## Calculated change in volume per atom and distance to the site's neighbours of point defects in crystals that contain antimony

Here you'll find 7 point defects in crystals that contain antimony. For each, the change in volume per atom and distance to the site's neighbours were calculated with PBEsol in GPAW.

| crystal | crystal structure | defect | change in volume (%) | mean distance to neighbours (Å) |
|---|---|---|---|---|
| In4SbAs3 | Amm2 | 16.7% Sn | 2.5 | 2.75 |
| Al7GaSb4As4 | Cm | 25% Sn | 0.1 | 2.66 |
| Pt4SbP7 | R3 | 14.3% Sn | 5.4 | 2.57 |
| Ga3Sb2As | Imm2 | Si-doped, cell of 30 atoms | 0.2 | 2.53 |
| GaInSbAs | Pmm2 | 25% Zn, −2.4% biaxial strain in the (100) plane | −0.7 | 2.51 |
| Ga6SbAs5 | R3 | 20% Si | −0.7 | 2.41 |
| Al5Ga3Sb4As4 | P3m1 | 6.67% Be | −1.4 | 2.34 |

Among these, In4SbAs3 with 16.7% Sn has the largest distance to the site's neighbours (2.75 Å) and Al5Ga3Sb4As4 with 6.67% Be has the smallest distance to the site's neighbours (2.34 Å). The distance to the site's neighbours and the change in volume per atom mostly move together, so a larger distance to the site's neighbours usually means a larger change in volume per atom. Compare In4SbAs3 with 16.7% Sn with Pt4SbP7 with 14.3% Sn. Although the distance to the site's neighbours of In4SbAs3 with 16.7% Sn is larger (2.75 Å against 2.57 Å), its change in volume per atom is smaller, at 2.5 % against 5.4 %.